**Films that contain antimony: minimum direct gap, electron affinity and ionisation energy**

Using GPAW with HSE06@PBE, the minimum direct gap, electron affinity and ionisation energy were calculated for 17 films that contain antimony, and the results are collected below. Prior to these calculations, all structures were relaxed using PBEsol.

```
crystal            crystal structure                     film  minimum direct gap (eV)  electron affinity (eV)  ionisation energy (eV)
SrCdSbF(100)                  P4/nmm                    4.4 Å                     0.89                   3.003                    3.89
InSb(110)                          –  12 Å, Sb at the surface                     1.11                   3.696                    4.77
NaSb(001)                     P2_1/c                   16.4 Å                     1.27                   2.526                    3.72
CaCd2Sb2(10-11)                P-3m1                   10.6 Å                     1.30                   3.510                    4.56
AlGa2SbAs2(100)                 Imm2                    8.3 Å                     1.38                   3.768                    5.10
Al2SbP(11-20)                   P3m1                   12.3 Å                     1.50                   3.711                    5.11
AlSb(10-10)                 wurtzite                   11.3 Å                     1.63                   3.571                    5.15
B10Sb2P3N5(11-20)                  –   7 Å, Sb at the surface                     1.64                   3.571                    4.80
AlGa2SbP2(11-20)                   –   8 Å, Sb at the surface                     1.86                   3.884                    5.35
Al3SbAsP(010)                     Cm                    8.2 Å                     1.96                   3.990                    5.71
InAlSb2(11-20)                  P3m1                    4.5 Å                     1.99                   3.497                    5.48
Al2In3SbP4(010)                   Cm                    4.1 Å                     2.29                   3.614                    5.90
CaMg2Sb2(0001)                 P-3m1                   22.4 Å                     2.35                   2.426                    4.17
Al3SbAs2(11-20)                 P3m1                    4.1 Å                     2.54                   3.423                    5.82
KNa2SbS4(001)                  I-42m                    3.9 Å                     3.62                   3.463                    7.00
SrSb2O6(10-11)                 P-31m                    3.5 Å                     3.74                   4.199                    7.80
KSbF6(001)                     Fm-3m                   13.6 Å                     7.74                   3.727                   11.46
```

The minimum direct gap ranges from 0.89 eV for SrCdSbF(100) to 7.74 eV for KSbF6(001). In general, the ionisation energy is higher where the minimum direct gap is larger, although the trend is not strict. The tendency does not hold for CaMg2Sb2(0001) compared with AlSb(10-10). Although the minimum direct gap of CaMg2Sb2(0001) is larger, 2.35 eV as opposed to 1.63 eV, its ionisation energy of 4.17 eV is lower than the 5.15 eV of AlSb(10-10).